The following table covers 10 crystals of three elements. Their volume per atom and effective electron mass are not measured values but results of PBE calculations that I carried out with ABINIT 10.8.3.

```json
[
  {"crystal": "ZnCdTe2 (P-4m2)", "volume per atom (Å³)": 32.794, "electron mass (mₑ)": 0.1},
  {"crystal": "Al4AsP3 (P-43m)", "volume per atom (Å³)": 21.493, "electron mass (mₑ)": 0.3},
  {"crystal": "NaLi5Sb2 (P3m1)", "volume per atom (Å³)": 21.491, "electron mass (mₑ)": 0.3},
  {"crystal": "ZrCoAs (half-Heusler)", "volume per atom (Å³)": 16.599, "electron mass (mₑ)": 2.4},
  {"crystal": "K2PtH6 (Fm-3m)", "volume per atom (Å³)": 15.514, "electron mass (mₑ)": 0.6},
  {"crystal": "YAgO2 (R-3m)", "volume per atom (Å³)": 14.657, "electron mass (mₑ)": 0.3},
  {"crystal": "YInN2 (R-3m)", "volume per atom (Å³)": 13.858, "electron mass (mₑ)": 0.2},
  {"crystal": "TaAgO3 (cubic perovskite)", "volume per atom (Å³)": 12.679, "electron mass (mₑ)": 0.3},
  {"crystal": "MgPbO3 (R3c)", "volume per atom (Å³)": 12.516, "electron mass (mₑ)": 0.3},
  {"crystal": "MgSiO3 (R-3)", "volume per atom (Å³)": 9.042, "electron mass (mₑ)": 0.4}
]
```

At 32.794 Å³, the volume per atom of ZnCdTe2 is the largest in the set. The smallest volume per atom belongs to MgSiO3, with 9.042 Å³. In this table, the effective electron mass and the volume per atom show no clear relation to each other. Of the crystals in the table, 4 contain oxygen. Their mean volume per atom is 12.223 Å³, compared with 20.291 Å³ for the remaining ones.